# Calculated elastic constant C33, transverse speed of sound and volume per atom of crystals that contain cobalt

Using UPET with PET-OMat-S, the elastic constant C33, transverse speed of sound and volume per atom were computed for 9 crystals that contain cobalt. The table below summarises the results.

| crystal | structure | C33 (GPa) | transverse speed of sound (km/s) | volume per atom (Å³) |
|---|---|---|---|---|
| V2CoNiSi2 | R3m | 311 | 4.05 | 13.40 |
| Co2RhW | P4/mmm | 369 | 3.19 | 12.60 |
| Fe3Co2Pd | P4/mmm | 239 | 2.79 | 12.28 |
| TiNbCo6 | P4/mmm | 275 | 3.43 | 11.76 |
| Co4W | I4/m | 292 | 3.02 | 11.55 |
| FeCo3Ni3Pd | P4mm | 250 | 2.90 | 11.54 |
| VCo2 | CdI2 type | 338 | 1.94 | 11.44 |
| Co2Ni6Si3Ge | P3m1 | 311 | 2.66 | 11.09 |
| Co3B | P-3m1 | 339 | 2.78 | 9.60 |

The volume per atom and the transverse speed of sound generally rose together: a larger volume per atom mostly went with a higher transverse speed of sound. Compared with Co4W, Fe3Co2Pd had a larger volume per atom, 12.28 Å³ against 11.55 Å³, and yet a lower transverse speed of sound, 2.79 km/s against 3.02 km/s, contrary to the tendency.

VCo2 and Co3B formed another exception. Even though VCo2 showed a larger volume per atom than Co3B (11.44 Å³ and 9.60 Å³), the transverse speed of sound calculated for VCo2, 1.94 km/s, was lower than the 2.78 km/s calculated for Co3B. The volume per atom ranged from 9.60 Å³ for Co3B to 13.40 Å³ for V2CoNiSi2. For FeCo3Ni3Pd and VCo2, the volume per atom was close (11.54 Å³ and 11.44 Å³), whereas the transverse speed of sound was not: 2.90 km/s for FeCo3Ni3Pd and 1.94 km/s for VCo2.